**Comparing crystals that contain lithium by formation energy and mean nearest-neighbour distance**

Using MACE-MPA-0 in MACE, we calculated the formation energy and mean nearest-neighbour distance of 13 crystals that contain lithium, and the results are collected in the table below. Unlike the other columns, the mean atomic mass was not calculated but simply read off the chemical formula.

| crystal | mean atomic mass (u) | formation energy (eV/atom) | mean nearest-neighbour distance (Å) |
|---|---|---|---|
| Li4GaAu2Pb (R3m) | 87.33 | -0.4579 | 2.69 |
| Li2AlInTe4 (I-4) | 83.26 | -0.7019 | 2.70 |
| LiAgTe (half-Heusler) | 80.80 | -0.5807 | 2.87 |
| NaLiTe2 (P6_3/mmc) | 71.28 | -0.6986 | 2.99 |
| Li2Ta (Cmmm) | 64.94 | 0.3966 | 2.67 |
| Li6I3N (P-3m1) | 43.63 | -0.9159 | 2.50 |
| SrLi2TaNbO7 (P4/mmm) | 40.61 | -2.8641 | 2.06 |
| CaLiNbSnO6 (F-43m) | 35.46 | -2.3619 | 2.17 |
| Li2NbSbO6 (Amm2) | 32.45 | -2.0769 | 1.93 |
| LiZr2PO6 (P4/mmm) | 31.64 | -2.0029 | 2.21 |
| LiGaO2 (Imma) | 27.17 | -2.0114 | 2.02 |
| Li4SnO4 (P-1) | 23.39 | -1.9403 | 1.98 |
| Li2Mg2CO (R3m) | 15.08 | -0.7239 | 2.18 |

Of all the crystals here, NaLiTe2 has the largest mean nearest-neighbour distance, at 2.99 Å, and Li2NbSbO6 the smallest mean nearest-neighbour distance, at 1.93 Å. On the whole, crystals with a higher mean atomic mass also have a larger mean nearest-neighbour distance, though the rule is not strict. One pair that breaks the pattern is Li2NbSbO6 and Li2Mg2CO. Although Li2NbSbO6 has a higher mean atomic mass (32.45 u, compared with 15.08 u for Li2Mg2CO), its mean nearest-neighbour distance is smaller (1.93 Å, compared with 2.18 Å).